Each row is one of 8 crystals that contain carbon. The columns give the linear thermal expansion coefficient at 300 K, elastic constant C33 and maximum zone-centre phonon frequency without LO shift. These were calculated in UPET 0.3.1 with PET-OMAD-S.

| crystal | linear thermal expansion at 300 K (×10⁻⁶/K) | C33 (GPa) | max. phonon at Γ, no LO shift (cm⁻¹) |
|---|---|---|---|
| Rb2PdC2 (P-3m1) | 21.2 | 240.5 | 1812 |
| MgCdC2O6 (R-3) | 9.6 | 117.6 | 1404 |
| CaMgC2O6 (R-3) | 8.6 | 106.8 | 1426 |
| Hf2TiC3 (P-3m1) | 6.9 | 424.2 | 668 |
| Ta3NbC4 (P4/mmm) | 6.5 | 634.6 | 634 |
| Zr2CN (P4/mmm) | 6.1 | 502.0 | 547 |
| Nb2AsC (P6_3/mmc) | 5.1 | 346.0 | 603 |
| LaB2C2 (P4/mbm) | 2.8 | 197.4 | 1285 |

The maximum zone-centre phonon frequency without LO shift and the linear thermal expansion coefficient at 300 K tend to rise together. A higher maximum zone-centre phonon frequency without LO shift mostly goes with a larger linear thermal expansion coefficient at 300 K. The tendency does not hold for LaB2C2 and Ta3NbC4. The maximum zone-centre phonon frequency without LO shift of LaB2C2 is higher (1285 cm⁻¹, against 634 cm⁻¹ for Ta3NbC4). Its linear thermal expansion coefficient at 300 K is smaller (2.8 ×10⁻⁶/K, against 6.5 ×10⁻⁶/K). The largest value of the linear thermal expansion coefficient at 300 K is 21.2 ×10⁻⁶/K, for Rb2PdC2. The smallest is 2.8 ×10⁻⁶/K, for LaB2C2.